### Elastic constant C44, density and shear modulus for a set of crystals of space group Fm-3m

The table lists the elastic constant C44, density and shear modulus of 11 crystals of space group Fm-3m. All values were calculated with r2SCAN in VASP.

| crystal | C44 (GPa) | density (g/cm³) | shear modulus (GPa) |
|---|---|---|---|
| Cs2PtI6 | 7.6 | 5.2 | 5.79 |
| Ba2YBiO6 | 64.7 | 7.0 | 75.57 |
| Rb2PtCl6 | 10.9 | 3.9 | 9.11 |
| Ba2AlOsS6 | 38.7 | 5.3 | 35.89 |
| CaGe2PbO6 | 154.9 | 7.4 | 128.51 |
| HfVF6 | 12.9 | 4.3 | 36.16 |
| AlMo3 | 111.6 | 8.5 | 68.51 |
| Ba2AlOsO6 | 129.9 | 7.9 | 102.11 |
| K2PtCl6 | 11.7 | 3.5 | 9.72 |
| Rb2PbCl6 | 9.4 | 3.6 | 7.26 |
| Ba2AlOsSe6 | 23.7 | 6.4 | 23.77 |

The shear modulus is highest for CaGe2PbO6 and lowest for Cs2PtI6. Crystals with a higher elastic constant C44 mostly have a higher shear modulus as well. Ba2AlOsS6 and HfVF6 go against this tendency. The elastic constant C44 of Ba2AlOsS6 is higher (38.7 GPa against 12.9 GPa), yet its shear modulus is lower (35.89 GPa against 36.16 GPa). For the 3 crystals that contain oxygen, the mean shear modulus is 102.06 GPa, against 24.53 GPa for the rest.